The data set covers 8 crystals of four elements. Their minimum direct gap, minimum optical phonon frequency, density and maximum zone-centre phonon frequency without LO shift are computed values, from r2SCAN+D3(BJ) calculations run in the unnamed plane-wave code.

```
crystal           minimum direct gap (eV)  min. optical phonon at Γ (cm⁻¹)  density (g/cm³)  max. phonon at Γ, no LO shift (cm⁻¹)
TaNbIn2O8 (P2)                        4.1                              116            7.281                                821.42
SrBiAsO6 (P312)                       2.4                              108            6.134                                668.49
BaBiAsO6 (P312)                       2.3                               94            6.221                                663.05
H4C9N2O (C2/m)                        1.8                               55            1.693                               3189.63
Y3Sc4InN8 (Pmmm)                      0.6                               47            5.499                                676.51
H15C14SO (P-1)                        0.9                               37            1.340                               3192.86
H2SeC4N (P2_1/c)                      2.9                               33            2.417                               3215.41
CuAu2PS4 (I-4)                        0.8                              −33            6.665                                452.54
```

The values of density span from 1.340 g/cm³ (H15C14SO) up to 7.281 g/cm³ (TaNbIn2O8). In most cases, the entries with a higher maximum zone-centre phonon frequency without LO shift are those with a lower density. TaNbIn2O8 and SrBiAsO6 go against this tendency. The maximum zone-centre phonon frequency without LO shift of TaNbIn2O8 is higher (821.42 cm⁻¹ compared with 668.49 cm⁻¹), but its density, at 7.281 g/cm³, is higher than the 6.134 g/cm³ of SrBiAsO6. Please read any negative phonon frequency in the table as an imaginary one. It shows that the structure is not stable in this form. These calculations do not show whether all of these crystals can be made, and some of them exist only on paper.